All entries in the table come from PBE calculations in VASP 6.6.1 and give the mean nearest-neighbour distance, Fermi velocity and net spin moment per atom of 10 crystals with the Heusler structure that contain mercury.

```
crystal  mean nearest-neighbour distance (Å)  mean Fermi velocity (×10⁵ m/s)  net moment per atom (μB)
LiGdHg2                                3.114                           5.244                     1.825
CdFe2Hg                                2.790                           1.559                     0.000
LiErHg2                                3.110                           2.630                     0.638
Eu2InHg                                3.396                           2.166                     3.479
Mn2CdHg                                2.852                           4.112                     0.000
LiSmHg2                                3.188                           1.652                     1.534
Eu2AlHg                                3.328                           2.053                     3.470
CdCo2Hg                                2.727                           1.614                     0.000
Eu2CdHg                                3.382                           2.410                     3.526
Eu2HgBi                                3.436                           3.120                     3.702
```

A larger net spin moment per atom mostly goes with a larger mean nearest-neighbour distance, though not in every case. LiGdHg2 runs against this trend: its net spin moment per atom is larger than that of LiSmHg2 (1.825 μB against 1.534 μB), yet its mean nearest-neighbour distance is smaller (3.114 Å against 3.188 Å). The largest mean nearest-neighbour distance in the table belongs to Eu2HgBi (3.436 Å), the smallest mean nearest-neighbour distance to CdCo2Hg (2.727 Å).